We calculated the maximum atomic spin moment and gap between filled and empty levels of 9 point defects in crystals that contain oxygen with B3LYP, using the unnamed code, and collected the results in this table. The structures used here come from an earlier relaxation with r2SCAN.

| crystal | crystal structure | defect | max. spin moment of an atom (μB) | gap between filled and empty levels (eV) |
|---|---|---|---|---|
| MnCO3 | R-3c | O interstitial, cell of 41 atoms | 4.26 | 4.6 |
| LiTaO3 | R3c | Nb-doped, cell of 40 atoms | 0.88 | 1.5 |
| Sc2AlGaO6 | Cm | 25% Mg | 0.67 | 1.9 |
| TiO2 | Pbcn | N-doped, cell of 24 atoms | 0.63 | 2.8 |
| La2Ti2O7 | Fd-3m | Li interstitial, cell of 45 atoms | 0.59 | 1.2 |
| Ca2Nb2O7 | Fd-3m | Mo-doped, cell of 44 atoms | 0.59 | 1.9 |
| MgZn2O3 | P6_3mc | Zn vacancy (site 1 of 2), cell of 47 atoms | 0.49 | 0.8 |
| GaCuO2 | R-3m | Ga vacancy, cell of 27 atoms | 0.43 | 0.0 |
| CaCdSi2O6 | C2/c | Cd vacancy, cell of 39 atoms | 0.32 | 0.8 |

Among these, the O interstitial in MnCO3 has the largest gap between filled and empty levels (4.6 eV) and the Ga vacancy in GaCuO2 has the smallest gap between filled and empty levels (0.0 eV). There is a general tendency here: the maximum atomic spin moment is mostly larger where the gap between filled and empty levels is larger. N-doped TiO2 and Nb-doped LiTaO3 go against the trend. With 2.8 eV against 1.5 eV, N-doped TiO2 has the larger gap between filled and empty levels, yet its maximum atomic spin moment of 0.63 μB is smaller than the 0.88 μB of Nb-doped LiTaO3.